# Calculated density of states near the Fermi level, change in volume per atom and distance to the site's neighbours of point defects in crystals that contain titanium

We calculated the density of states near the Fermi level, change in volume per atom and distance to the site's neighbours of 10 point defects in crystals that contain titanium with LDA in CP2K and give the results in the table.

```
crystal,crystal structure,defect,DOS within 0.4 eV of the Fermi level (states/eV per atom),change in volume (%),mean distance to neighbours (Å)
TiS2,CdI2 type,"11.1% Sc, +3% biaxial strain in the (0001) plane",0.18,-0.335,2.5131
TiSe2,CdI2 type,12.5% P,0.31,-2.676,2.4087
TiSeS,P3m1,16.7% Sb,0.33,1.728,2.8896
TiSnSe4,P2/m,"Sb-doped, cell of 24 atoms",0.35,0.394,2.7369
Ti4Si7Ge,C2,4.76% Ga,0.37,0.669,2.6755
Ti2AlN,P6_3/mmc,25% Zn,0.43,-0.269,2.8457
ZrTi3Si3Ge,Pm,"16.7% Sb, +2.4% biaxial strain in the (001) plane",0.51,2.196,2.7468
TiMoSi2,Pmn2_1,25% Zr,0.56,2.743,2.6703
Ti2HgSn,Pmmm,12.5% Bi,0.80,0.938,2.9775
ZrTi2C,P6_3/mmc,12.5% P,0.85,2.416,2.2657
```

- Of the crystals in the table, TiMoSi2 with 25% Zr has the largest change in volume per atom, 2.743 %, and TiSe2 with 12.5% P the smallest, -2.676 %.
- Crystals with a higher density of states near the Fermi level mostly have a larger change in volume per atom as well, though not in every case.
- Compare Ti2AlN with 25% Zn and TiSeS with 16.7% Sb: the density of states near the Fermi level is 0.43 states/eV per atom for Ti2AlN with 25% Zn and 0.33 states/eV per atom for TiSeS with 16.7% Sb, while the change in volume per atom is -0.269 % and 1.728 %. So here the higher density of states near the Fermi level goes with the smaller change in volume per atom.
- The 3 crystals that contain silicon have a mean change in volume per atom of 1.869 %, the others one of 0.314 %.